# Table of lattice parameter a and Young's modulus for crystals with the cubic perovskite structure

None of the numbers below were measured. The lattice parameter a and Young's modulus of these 8 crystals with the cubic perovskite structure were calculated with PET-OMAD-S in UPET.

| crystal | a (Å) | Young's modulus (GPa) |
|---|---|---|
| CsPbI3 | 6.24 | 17.9 |
| CsSnI3 | 6.12 | 17.8 |
| CsGeI3 | 5.83 | 30.7 |
| RbHgBr3 | 5.51 | 24.4 |
| RbCdCl3 | 5.17 | 39.8 |
| SrTaO3 | 4.02 | 195.9 |
| KMgF3 | 3.99 | 113.7 |
| PbTiO3 | 3.92 | 234.2 |

There is a clear tendency here for a higher Young's modulus to come with a smaller lattice parameter a. Not every crystal fits. CsPbI3 has a Young's modulus of 17.9 GPa and CsSnI3 one of 17.8 GPa, so the Young's modulus of CsPbI3 is higher. Yet the lattice parameter a of CsPbI3 is larger: 6.24 Å against 6.12 Å. Moving one element down its group gives CsGeI3 30.7 GPa, CsSnI3 17.8 GPa, CsPbI3 17.9 GPa. The Young's modulus neither rises nor falls all the way. Split the table in two. The 3 crystals that contain iodine average 22.1 GPa in Young's modulus, the others 121.6 GPa. PbTiO3 has the highest Young's modulus in the table, at 234.2 GPa, and CsSnI3 the lowest, at 17.8 GPa.